### Sheets that contain tellurium: mean nearest-neighbour distance and work function

For 8 sheets that contain tellurium I calculated the mean nearest-neighbour distance and work function with PBE+D3(BJ), using Quantum ESPRESSO, and collected the results below.

```
crystal                   form  mean nearest-neighbour distance (Å)  work function (eV)
B2TeS2      parallel, S over S                                 2.05               3.709
CuTe                  3 layers                                 2.59               4.411
SiTe2                 2 layers                                 2.71               4.732
Ge2P2Te  turned 180°, P over P                                 2.38               4.836
InSbTe3           single layer                                 2.97               4.932
SnTe2     parallel, Te over Te                                 2.95               4.988
LaTe3                 2 layers                                 3.17               4.991
In2Te3                2 layers                                 2.93               5.180
```

Crystals with a larger mean nearest-neighbour distance mostly have a larger work function as well, though not in every case. Compare InSbTe3 and In2Te3: InSbTe3 has a mean nearest-neighbour distance of 2.97 Å and In2Te3 one of 2.93 Å, so InSbTe3 has the larger mean nearest-neighbour distance. Its work function is smaller, though: 4.932 eV for InSbTe3, 5.180 eV for In2Te3.